# Table of crystals of two elements with computed density, formation energy and volume per atom

The table below lists density, formation energy and volume per atom for 16 crystals of two elements, all calculated with SevenNet-0 in SevenNet 0.13.0.

```
crystal             density (g/cm³)  formation energy (eV/atom)  volume per atom (Å³)
NbO2 (rutile)                   5.7                       -2.45                12.218
Ti2N (CdI2 type)                4.9                       -1.37                12.393
VSi2 (P6_222)                   4.6                       -0.51                12.802
PtO2 (Pnnm)                    11.1                       -0.49                11.303
Al9Co2 (P2_1/c)                 3.6                       -0.36                15.042
V3Ga (Pm-3n)                    6.7                       -0.18                13.724
CoSe (NiAs type)                7.9                       -0.16                14.510
Fe2Mo (P6_3/mmc)                9.5                       -0.12                12.142
LiC6 (P6/mmm)                   2.2                       -0.11                 8.486
CrGe (P2_13)                    7.6                       -0.08                13.611
Mn3As (Pm-3n)                   8.5                       -0.06                11.743
IrRu3 (Imm2)                   14.6                       -0.03                14.081
Si3Ge (Imm2)                    3.1                        0.00                21.309
NiPd (R-3m)                    10.2                        0.07                13.442
CoRh (WC type)                 10.7                        0.08                12.608
GaSi (zinc blende)              3.6                        0.12                22.361
```

Looking at the density, IrRu3 sits at the top with 14.6 g/cm³, while LiC6 is at the bottom with 2.2 g/cm³. Sorting the table by density does not bring the volume per atom into any clear order.

The density of a crystal is its mean atomic mass divided by its volume per atom. Taking u and Å³ as units, we multiply by 1.6605 to express it in g/cm³. Taking the 3 crystals that contain silicon on their own gives a mean density of 3.8 g/cm³, against 7.9 g/cm³ for the others.